Density and birefringence of crystals of three elements

The following table gives the density and birefringence for 6 crystals of three elements. The values are results of r2SCAN calculations run in the unnamed code.

```
crystal          density (g/cm³)  birefringence, extraordinary less ordinary index
K2MgH4 (I4/mmm)            1.626                                            −0.025
ZnCd3S4 (P-43m)            4.630                                             0.000
AlI3O9 (P6_3)              4.957                                            −0.089
BaSr3O4 (Pm-3m)            5.260                                             0.000
ZrZnN2 (P3m1)              6.242                                            −0.289
NaTaO3 (R-3)               6.525                                            −0.317
```

Ordering the crystals by birefringence shows that the density mostly runs the other way. Those with a higher birefringence usually have a lower density. Against this tendency, BaSr3O4 has a higher birefringence than K2MgH4 (0.000 and -0.025) but a higher density (5.260 g/cm³ and 1.626 g/cm³).